A survey of volume per atom and bulk modulus in crystals of four elements

Using MACE with MACE-MPA-0, the volume per atom and bulk modulus were calculated for 8 crystals of four elements, and the results are gathered in the table. The mean atomic mass is not a calculated result but follows directly from the chemical formula.

| crystal | mean atomic mass (u) | volume per atom (Å³) | bulk modulus (GPa) |
|---|---|---|---|
| NaCu4SO3 (P3m1) | 39.7 | 12.71 | 67.1 |
| In3SbPN (Imm2) | 85.2 | 25.06 | 66.0 |
| Fe3Co3NiPd2 (P31m) | 68.4 | 12.49 | 166.3 |
| SrSc2NbO6 (Pmc2_1) | 36.6 | 12.26 | 150.9 |
| KLaZr2O6 (Pmm2) | 45.6 | 14.75 | 131.2 |
| TiSi2GeO8 (Immm) | 25.4 | 9.06 | 242.4 |
| Cs4SnPb3Br12 (Im-3m) | 111.5 | 42.92 | 20.5 |
| ZrTiCr2N4 (P2/m) | 37.4 | 9.69 | 222.3 |

In this set the bulk modulus and the volume per atom pull in opposite directions: where the bulk modulus is higher, the volume per atom is mostly smaller. Still, there are departures from the trend, such as Fe3Co3NiPd2 and SrSc2NbO6. Here Fe3Co3NiPd2 has the higher bulk modulus, at 166.3 GPa against 150.9 GPa, while its volume per atom is larger, at 12.49 Å³ against 12.26 Å³.